### Results for crystals of two elements, minimum direct gaps

This log entry collects the minimum direct gaps of 6 crystals of two elements, calculated at the LDA level in PySCF. Before these calculations, all crystal structures had been relaxed with PBEsol. Mean atomic mass comes from the chemical formula, not from the calculations.

| crystal | structure | mean atomic mass (u) | minimum direct gap (eV) |
|---|---|---|---|
| Sc2O3 | P-3m1 | 28 | 3.8 |
| Y2O3 | P-3m1 | 45 | 4.5 |
| LaCl3 | P6_3/m | 61 | 4.4 |
| La2O3 | P-3m1 | 65 | 3.8 |
| CdS | NiAs type | 72 | 0.4 |
| HgF2 | fluorite | 80 | 0.6 |

Crystals with a larger minimum direct gap tend to have a lower mean atomic mass, though not in every case. Compared with Sc2O3, LaCl3 has a larger minimum direct gap, 4.4 eV against 3.8 eV, and nevertheless a higher mean atomic mass, 61 u against 28 u. The series Sc2O3 3.8 eV, Y2O3 4.5 eV, La2O3 3.8 eV changes one element down a group, but the minimum direct gap does not move in one direction throughout.